**A table of crystals that contain tellurium and their volume per atom, minimum direct gap and effective hole mass**

Below you will find 9 crystals that contain tellurium, each with its volume per atom, minimum direct gap and effective hole mass. These numbers were calculated, not measured: the method is PBE, and the program is VASP.

| crystal | volume per atom (Å³) | minimum direct gap (eV) | hole mass (mₑ) |
|---|---|---|---|
| ZnPbTe2 (P6_3mc) | 37.860 | 0.936 | 0.446 |
| Cd3Pb2TeSe4 (Cm) | 34.622 | 1.154 | 0.406 |
| Ga2Te3 (Cc) | 32.895 | 0.724 | 0.202 |
| Pb4Te2SeS (Pmm2) | 31.998 | 0.453 | 0.126 |
| MgPb4Te2Se3 (R3m) | 30.207 | 0.657 | 0.171 |
| ZnCdTeSe (Pm) | 29.556 | 0.564 | 0.181 |
| Mg8TeSe3S4 (P3m1) | 25.728 | 1.286 | 0.474 |
| Mg5Te4S (I4/mmm) | 25.090 | 0.885 | 0.539 |
| Li3SbTe4O12 (P1) | 14.788 | 2.589 | 2.230 |

Of all the crystals in the table, Li3SbTe4O12 has the largest effective hole mass, 2.230 mₑ, and Pb4Te2SeS has the smallest, 0.126 mₑ. There is a tendency here: a larger effective hole mass usually goes along with a larger minimum direct gap. Mg5Te4S and Cd3Pb2TeSe4 go against this. With 0.539 mₑ, Mg5Te4S has the larger effective hole mass (for Cd3Pb2TeSe4 it is 0.406 mₑ), but the minimum direct gap of Mg5Te4S, 0.885 eV, is smaller than that of Cd3Pb2TeSe4, 1.154 eV. If you take only the 5 crystals that contain selenium, their effective hole mass averages 0.272 mₑ, compared with 0.854 mₑ for the rest. Volumes from PBE tend to be a little larger than measured ones, which makes the densities a little too low.